### Calculated longitudinal speed of sound, minimum optical phonon frequency and mean nearest-neighbour distance for crystals that contain platinum

For 9 crystals that contain platinum we calculated the longitudinal speed of sound, minimum optical phonon frequency and mean nearest-neighbour distance with MACE-MPA-0 in MACE, and the table collects those values.

```
crystal,structure,longitudinal speed of sound (km/s),min. optical phonon at Γ (cm⁻¹),mean nearest-neighbour distance (Å)
Li2PtOsO6,R-3,5.4,137.3,1.9432
NiPtGe,Pmmn,4.4,58.6,2.3966
ZrPt7Si8,Pm,4.7,31.5,2.4502
Pt5IrSiGe2,Pm,3.6,25.4,2.4583
Co8Pt,I4/mmm,5.8,119.2,2.4615
Fe4Pt,I4/mmm,5.1,108.8,2.5159
FeNi2Pt2,R-3m,4.7,44.7,2.5578
Co3Pt2,C2/m,5.1,119.0,2.5701
AgPt2IrMo4,Pmm2,5.3,59.0,2.7321
```

For longitudinal speed of sound, the two ends are Co8Pt at 5.8 km/s and Pt5IrSiGe2 at 3.6 km/s. If you sort by longitudinal speed of sound, you'll see that the minimum optical phonon frequency mostly goes up along with it, so a higher longitudinal speed of sound tends to come with a higher minimum optical phonon frequency. Against the trend, ZrPt7Si8 has a higher longitudinal speed of sound than NiPtGe, 4.7 km/s against 4.4 km/s, and a minimum optical phonon frequency that is lower, 31.5 cm⁻¹ against 58.6 cm⁻¹.